# Calculated transverse speed of sound and shear modulus of crystals of space group P4/mmm

Each of the 17 crystals of space group P4/mmm below was calculated with EAM in LAMMPS, and the table gives the resulting transverse speed of sound and shear modulus.

| crystal | transverse speed of sound (km/s) | shear modulus (GPa) |
|---|---|---|
| AlNi | 3.28 | 67.58 |
| FePt | 1.90 | 58.26 |
| TaMo2 | 2.81 | 99.69 |
| Ag6AuPd | 1.73 | 35.54 |
| Ag3Au | 1.59 | 32.26 |
| CoCu6Ag | 1.80 | 29.09 |
| Co6PdPt | 2.26 | 57.38 |
| FeNi6Pt | 2.52 | 71.00 |
| AgPd | 1.87 | 39.83 |
| AuPd | 1.54 | 37.73 |
| AgAu | 1.51 | 34.50 |
| Fe6CoPt | 2.83 | 85.37 |
| Fe3Co2Ni | 2.66 | 58.99 |
| Ti2AlCu | 2.34 | 26.45 |
| Cu5Ag | 1.78 | 28.56 |
| Fe3Pd4Pt | 2.25 | 61.22 |
| CoNiPt4 | 1.93 | 68.33 |

On the whole, the shear modulus rises with the transverse speed of sound: where the transverse speed of sound is higher, the shear modulus tends to be higher too. Compare Ti2AlCu and AuPd: the transverse speed of sound is 2.34 km/s for Ti2AlCu and 1.54 km/s for AuPd, while the shear modulus is 26.45 GPa and 37.73 GPa. So here the higher transverse speed of sound goes with the lower shear modulus.